# Calculated density, mean nearest-neighbour distance and band gap of crystals that contain aluminium

Calculations with r2SCAN+D3(BJ)-ATM, performed in the unnamed plane-wave code, provide the density, mean nearest-neighbour distance and band gap of the 14 crystals that contain aluminium shown below. The mean atomic mass is not a calculated result but follows directly from the chemical formula.

| crystal | structure | density (g/cm³) | mean atomic mass (u) | mean nearest-neighbour distance (Å) | band gap (eV) |
|---|---|---|---|---|---|
| AlGaI6O18 | P3 | 5.1 | 44.08 | 1.824 | 3.97 |
| ScAlGaInO6 | Cm | 5.4 | 35.25 | 1.908 | 3.11 |
| LiAlO2 | R-3m | 3.5 | 16.48 | 1.951 | 7.57 |
| ScAlIn2O6 | Cm | 5.6 | 39.76 | 1.975 | 3.12 |
| ScAlIn2N4 | C2 | 6.6 | 44.70 | 2.171 | 2.22 |
| Al2Ga2InP5 | Imm2 | 3.6 | 46.31 | 2.380 | 1.72 |
| Al2AsP | Pmn2_1 | 3.1 | 39.96 | 2.384 | 1.72 |
| AlInP2 | P-4m2 | 3.7 | 50.94 | 2.418 | 1.90 |
| AlIn3P4 | P-43m | 4.3 | 61.92 | 2.444 | 1.76 |
| AlGaSe5 | I-4 | 4.8 | 70.22 | 2.453 | 1.96 |
| Al2Ga2InAs5 | Imm2 | 4.8 | 68.28 | 2.469 | 1.25 |
| Al3Pt2 | P-3m1 | 9.9 | 94.22 | 2.505 | 0.00 |
| SrAlGaSe4 | P4/nbm | 4.5 | 71.46 | 2.522 | 2.28 |
| AlAg7 | Fm-3m | 9.7 | 97.76 | 2.873 | 0.00 |

- At 2.873 Å, AlAg7 has the largest mean nearest-neighbour distance in the table, and AlGaI6O18, at 1.824 Å, has the smallest.
- In most cases, a crystal with a larger mean nearest-neighbour distance than another also has the higher mean atomic mass of the two.
- Against this tendency, the mean atomic mass of LiAlO2 is lower than that of AlGaI6O18, 16.48 u as opposed to 44.08 u, even though LiAlO2 has the larger mean nearest-neighbour distance of the two (1.951 Å as opposed to 1.824 Å).